## Table of calculated formation energy, volume per atom and minimum direct gap: crystals that contain nitrogen

The values in this table come from vdW-DF-C09 calculations in SIESTA and cover the formation energy, volume per atom and minimum direct gap of 13 crystals that contain nitrogen.

| crystal | structure | formation energy (eV/atom) | volume per atom (Å³) | minimum direct gap (eV) |
|---|---|---|---|---|
| LiH2N | P4_2/ncm | −0.6539 | 7.057 | 3.4 |
| LiH2N | Fddd | −0.6707 | 7.709 | 3.3 |
| LiH2N | P-42_1m | −0.6617 | 7.082 | 3.8 |
| HfNF | half-Heusler | −2.7157 | 11.268 | 4.1 |
| BN | P6_3/mmc | −1.5500 | 8.573 | 3.1 |
| TiNF | half-Heusler | −2.2619 | 9.733 | 2.3 |
| LiH2N | I-4 | −0.6710 | 7.803 | 3.4 |
| YSc2In2N5 | I4mm | −1.4188 | 12.633 | 0.6 |
| LiH2N | Pccn | −0.6550 | 7.312 | 3.0 |
| BN | NiAs type | 0.0374 | 5.434 | 5.1 |
| Si3N4 | P6_3/m | −1.4070 | 10.645 | 4.3 |
| MgSiN2 | R3m | −1.1289 | 11.034 | 1.4 |
| YSc2Al2N5 | I4mm | −1.8830 | 11.112 | 0.4 |

The table shows a tendency for the volume per atom to decrease as the formation energy increases. Counter to this tendency, the volume per atom of YSc2In2N5 (12.633 Å³) is larger than that of TiNF (9.733 Å³), even though the formation energy of YSc2In2N5 is higher (−1.4188 eV/atom vs −2.2619 eV/atom). For the 5 crystals that contain hydrogen, the mean volume per atom comes to 7.393 Å³. The remaining crystals average 10.054 Å³.